Here we look at 15 crystals of space group P3m1. For each of them the table gives the transverse speed of sound and Young's modulus, calculated with r2SCAN in GPAW.

| crystal | transverse speed of sound (km/s) | Young's modulus (GPa) |
|---|---|---|
| TiSiC2 | 5.0 | 233.6 |
| Si5Ge | 4.8 | 161.1 |
| Ga3SbP2 | 3.1 | 114.5 |
| AlGa2SbAs2 | 2.9 | 102.9 |
| MgSnPbS3 | 2.5 | 85.0 |
| In2AsP | 2.5 | 80.9 |
| MgZn2S3 | 2.9 | 77.1 |
| AlInSbAs | 2.5 | 76.5 |
| AlGaInSb3 | 2.4 | 73.2 |
| ZnCdHgS3 | 1.9 | 52.3 |
| Zn2HgTe2S | 1.8 | 51.3 |
| ZnCdTe2 | 1.8 | 48.0 |
| ZnCdHgSe3 | 1.7 | 47.1 |
| Mg3HgSe2S2 | 2.1 | 46.7 |
| MgCdHgTe3 | 1.6 | 37.2 |

Of all the crystals listed, TiSiC2 has the highest transverse speed of sound, at 5.0 km/s. The lowest transverse speed of sound belongs to MgCdHgTe3, at 1.6 km/s. Crystals with a higher transverse speed of sound tend to have a higher Young's modulus as well.

An exception is Mg3HgSe2S2. Its transverse speed of sound (2.1 km/s) is higher than that of Zn2HgTe2S (1.8 km/s), while its Young's modulus (46.7 GPa) is lower than that of Zn2HgTe2S (51.3 GPa). The tendency does not hold for MgZn2S3 and MgSnPbS3 either. Of the two, MgZn2S3 has the higher transverse speed of sound, 2.9 km/s against 2.5 km/s for MgSnPbS3, while its Young's modulus, 77.1 GPa, is lower than the 85.0 GPa found for MgSnPbS3. On average, the transverse speed of sound is 1.8 km/s for the 5 crystals that contain mercury and 3.0 km/s for the rest.